## Calculated change in volume per atom, distance to the site's neighbours and density of states near the Fermi level for a set of point defects in crystals that contain molybdenum

Below are optB88-vdW values of change in volume per atom, distance to the site's neighbours and density of states near the Fermi level for 10 point defects in crystals that contain molybdenum, obtained with CP2K.

```
crystal     crystal structure                                                              defect  change in volume (%)  mean distance to neighbours (Å)  DOS within 0.4 eV of the Fermi level (states/eV per atom)
NbMoSe4                 P-6m2                                                              25% Sb                   3.6                            2.888                                                       0.81
Mo                        bcc                                                             12.5% W                   0.1                            2.748                                                       0.61
TiMoSe4                 P-6m2                                          Al-doped, cell of 24 atoms                   1.7                            2.601                                                       0.59
Nb2AlMo2C3           P6_3/mmc                                                               25% W                  -0.1                            2.097                                                       0.49
NbMoS4                  P-6m2  Re-doped, +3% biaxial strain in the (0001) plane, cell of 24 atoms                  -0.8                            2.432                                                       0.46
ReWMo2S8                 Pmm2                                                             12.5% P                  -2.1                            2.439                                                       0.43
TaMoS4                  P-6m2                                           I-doped, cell of 24 atoms                   2.5                            2.808                                                       0.43
ReWMo2Se8                Imm2                                                             6.25% P                  -1.9                            2.434                                                       0.27
TaWMo2Si8                Pmmm                                                            6.25% In                   3.0                            2.763                                                       0.27
NbW2MoS8                P-6m2                                                            3.12% Sb                   1.8                            2.974                                                       0.18
```

Distance to the site's neighbours and change in volume per atom tend to increase together across the table. One departure: ReWMo2S8 with 12.5% P exceeds Nb2AlMo2C3 with 25% W in distance to the site's neighbours (2.439 Å against 2.097 Å), while its change in volume per atom of -2.1 % is smaller than the -0.1 % of Nb2AlMo2C3 with 25% W. NbW2MoS8 with 3.12% Sb likewise departs from the trend relative to TaWMo2Si8 with 6.25% In, combining a larger distance to the site's neighbours (2.974 Å vs. 2.763 Å) with a smaller change in volume per atom (1.8 % vs. 3.0 %).